# Crystals that contain germanium: mean nearest-neighbour distance and minimum direct gap

For 7 crystals that contain germanium, the mean nearest-neighbour distance and minimum direct gap were calculated with PBE using Quantum ESPRESSO and are given below. Calculations of this kind do not show whether all of these crystals can be made, and some of them exist only on paper.

| crystal | structure | mean nearest-neighbour distance (Å) | minimum direct gap (eV) |
|---|---|---|---|
| TiSi4GeN8 | I-4 | 1.77 | 2.599 |
| SiGeO4 | P2_1/c | 1.80 | 2.688 |
| Si2GeSnO8 | Pmmm | 1.84 | 1.902 |
| Na4SiGeO6 | Cm | 1.90 | 3.547 |
| HfGe5N8 | F-43m | 1.99 | 1.424 |
| GeSn3O8 | P-4m2 | 2.01 | 1.255 |
| RbKGeF6 | P3m1 | 2.08 | 5.842 |

With 2.08 Å, the mean nearest-neighbour distance of RbKGeF6 is the largest in the table. That of TiSi4GeN8, 1.77 Å, is the smallest. Within this set, the minimum direct gap gives no clear indication of the mean nearest-neighbour distance.